For 17 crystals with the wurtzite structure, we calculated the lattice parameter a and band gap with TPSS, using VASP 6.6.1. The results are given below. Mean atomic masses are obtained from the formula and are not results of the calculations.

| crystal | a (Å) | band gap (eV) | mean atomic mass (u) |
|---|---|---|---|
| CdTe | 4.67 | 0.855 | 120.00 |
| InSb | 4.66 | 0.000 | 118.29 |
| TaN | 3.13 | 0.000 | 97.48 |
| ZnTe | 4.34 | 1.394 | 96.49 |
| CdSe | 4.39 | 0.771 | 95.69 |
| GeSn | 4.31 | 0.000 | 95.67 |
| InAs | 4.35 | 0.000 | 94.87 |
| AlSb | 4.38 | 1.125 | 74.37 |
| SiSn | 4.27 | 0.202 | 73.40 |
| InP | 4.20 | 0.684 | 72.90 |
| InN | 3.58 | 0.000 | 64.41 |
| MoN | 2.93 | 0.000 | 54.98 |
| GaP | 3.87 | 1.426 | 50.35 |
| ZnS | 3.84 | 2.323 | 48.72 |
| AlN | 3.12 | 4.146 | 20.49 |
| BeO | 2.71 | 7.460 | 12.51 |
| BN | 2.56 | 5.231 | 12.41 |

Where the lattice parameter a is larger, the mean atomic mass is usually higher too. The trend does not hold for AlSb and TaN. Although the lattice parameter a of AlSb is larger (4.38 Å compared with 3.13 Å), its mean atomic mass is lower, at 74.37 u against 97.48 u. TaN and AlN have nearly the same lattice parameter a (3.13 Å and 3.12 Å) but clearly different values of the mean atomic mass (97.48 u and 20.49 u).